For 8 crystals of space group P6_3mc we calculated maximum zone-centre phonon frequency without LO shift and estimated Vickers hardness with PET-OMat-S, using UPET 0.3.1, and collected the results in the table.

```
crystal    max. phonon at Γ, no LO shift (cm⁻¹)  estimated Vickers hardness (GPa)
Si2SnC3                                     894                              19.1
AlGaInN3                                    744                              13.0
Si3GeC2                                     836                               8.8
AlGaInP3                                    436                               6.0
SiSn                                        336                               5.3
AlGaInAs3                                   350                               4.9
AlGaInSb3                                   306                               3.5
Ga2InSb3                                    203                               3.4
```

The highest maximum zone-centre phonon frequency without LO shift in the table belongs to Si2SnC3, at 894 cm⁻¹. At the other end is Ga2InSb3, with 203 cm⁻¹. There is a tendency for the estimated Vickers hardness to be higher in crystals whose maximum zone-centre phonon frequency without LO shift is higher. Si3GeC2 and AlGaInN3 go against this. The maximum zone-centre phonon frequency without LO shift is 836 cm⁻¹ for Si3GeC2 and 744 cm⁻¹ for AlGaInN3, while the estimated Vickers hardness is 8.8 GPa for Si3GeC2 and 13.0 GPa for AlGaInN3, so Si3GeC2 has the lower estimated Vickers hardness despite its higher maximum zone-centre phonon frequency without LO shift.